For 9 point defects in crystals that contain indium, the table gives the outward shift of the neighbours, density of states near the Fermi level and maximum shift of a host atom as calculated with r2SCAN in VASP.

| crystal | crystal structure | defect | mean outward shift of neighbours (Å) | DOS within 0.4 eV of the Fermi level (states/eV per atom) | max. shift of a host atom (Å) |
|---|---|---|---|---|---|
| KGa2In2 | I4/mmm | Ga-on-In antisite, cell of 25 atoms | −0.12 | 0.30 | 0.1 |
| Cr6InSi | Pm-3 | Si-on-In antisite, cell of 32 atoms | −0.11 | 0.71 | 0.1 |
| In2Pt | antifluorite | Pt vacancy, cell of 23 atoms | −0.06 | 0.42 | 0.1 |
| Nb12Al3In | Pmmm | Nb vacancy (site 4 of 5), cell of 31 atoms | −0.02 | 1.06 | 0.1 |
| In2GeTe4 | – | Ge-on-In antisite, sheet, cell of 28 atoms | −0.01 | 0.29 | 0.1 |
| In2TeSe | R-3m | Te-on-In antisite, cell of 28 atoms | 0.13 | 0.43 | 0.2 |
| AlIn2SbP2 | P-3m1 | In vacancy, cell of 23 atoms | 0.14 | 0.33 | 0.4 |
| GaIn2Te3 | Immm | Te vacancy (site 1 of 2), cell of 29 atoms | 0.15 | 0.41 | 0.3 |
| In3AsPN | P3m1 | P-on-N antisite, cell of 24 atoms | 0.24 | 0.08 | 0.3 |

A larger outward shift of the neighbours is, for the most part, accompanied by a larger maximum shift of a host atom. The tendency does not hold for the P-on-N antisite in In3AsPN and the In vacancy in AlIn2SbP2. Although the P-on-N antisite in In3AsPN has a larger outward shift of the neighbours (0.24 Å, compared with 0.14 Å), its maximum shift of a host atom is smaller: 0.3 Å against 0.4 Å.